### Calculated substitution energy, change in volume per atom and distance to the site's neighbours, aluminium-doped crystals

The substitution energy, change in volume per atom and distance to the site's neighbours given here for 8 aluminium-doped crystals came from PET-OMAD-S calculations run in UPET.

| crystal | crystal structure | defect | substitution energy (eV) | change in volume (%) | mean distance to neighbours (Å) |
|---|---|---|---|---|---|
| Ni4SiGe | Pmn2_1 | Al-doped, cell of 24 atoms | 0.140 | 0.453 | 2.4742 |
| Li2ZnCdP2 | R3m | Al-doped, +2% biaxial strain in the (0001) plane, cell of 24 atoms | 0.027 | 0.119 | 2.4676 |
| Ti4Si5Ge3 | C2 | Al-doped, cell of 36 atoms | 0.218 | 0.078 | 2.7020 |
| WMoSi3Ge | P4mm | Al-doped, cell of 24 atoms | −0.403 | −0.036 | 2.6547 |
| Zn3CdO4 | R3m | Al-doped, cell of 32 atoms | −3.266 | −0.528 | 1.8177 |
| ZrPdSn | half-Heusler | Al-doped, cell of 24 atoms | 0.632 | −0.759 | 2.6621 |
| Sn4As3P | Pm-3m | Al-doped, cell of 32 atoms | −0.125 | −1.311 | 2.6835 |
| Ga4GeO8 | C2/m | Al-doped, cell of 26 atoms | −2.911 | −1.444 | 1.9302 |

In most pairs of crystals, the one with the larger distance to the site's neighbours also had the higher substitution energy. An example that did not follow was Al-doped WMoSi3Ge against Al-doped Li2ZnCdP2. The distance to the site's neighbours was 2.6547 Å for Al-doped WMoSi3Ge and 2.4676 Å for Al-doped Li2ZnCdP2, yet the substitution energy of Al-doped WMoSi3Ge (−0.403 eV) was lower than that of Al-doped Li2ZnCdP2 (0.027 eV). Likewise, Al-doped Sn4As3P had a larger distance to the site's neighbours than Al-doped Ni4SiGe, 2.6835 Å compared with 2.4742 Å. Its substitution energy, at −0.125 eV, was nevertheless lower than the 0.140 eV recorded for Al-doped Ni4SiGe. The substitution energy ranged from −3.266 eV for Al-doped Zn3CdO4 to 0.632 eV for Al-doped ZrPdSn.